**Computed formation energy, mean nearest-neighbour distance and density of states near the Fermi level for crystals that contain selenium**

Here are 12 crystals that contain selenium. Their formation energy, mean nearest-neighbour distance and density of states near the Fermi level were calculated with PBE+D3(BJ) in VASP. The mean atomic mass needs no calculation, just the formula.

```
crystal             formation energy (eV/atom)  mean atomic mass (u)  mean nearest-neighbour distance (Å)  DOS within 0.2 eV of the Fermi level (states/eV per atom)
WSnTe3Se (P3m1)                        −0.0841                   127                                2.929                                                       0.36
GaSe (rock salt)                       −0.4105                    74                                2.727                                                       0.41
SnSeS (P-6m2)                          −0.1898                    77                                2.725                                                       0.42
NbPt2Te5Se (P3m1)                      −0.3885                   133                                2.691                                                       0.55
ZrMoTe2Se2 (Cm)                        −0.6427                   100                                2.657                                                       0.53
NbPtTe2Se2 (Pm)                        −0.4070                   117                                2.631                                                       0.57
TaPtTe2Se2 (Pm)                        −0.3699                   132                                2.631                                                       0.59
Ti2NbSe6 (C2/m)                        −1.0204                    74                                2.550                                                       0.45
NbMoSe4 (Cm)                           −0.7619                    84                                2.547                                                       0.55
NaGaSeS (P3m1)                         −0.2618                    51                                2.534                                                       0.58
NbSeS (P3m1)                           −1.0004                    68                                2.511                                                       0.57
CuSe (zinc blende)                     −0.0523                    71                                2.350                                                       0.80
```

At 0.80 states/eV per atom, the density of states near the Fermi level of CuSe is the highest here. The density of states near the Fermi level of WSnTe3Se, 0.36 states/eV per atom, is the lowest. Crystals with a higher density of states near the Fermi level mostly have a smaller mean nearest-neighbour distance. Compare NbPt2Te5Se and Ti2NbSe6: the density of states near the Fermi level of NbPt2Te5Se is higher (0.55 states/eV per atom against 0.45 states/eV per atom), while its mean nearest-neighbour distance is larger (2.691 Å against 2.550 Å).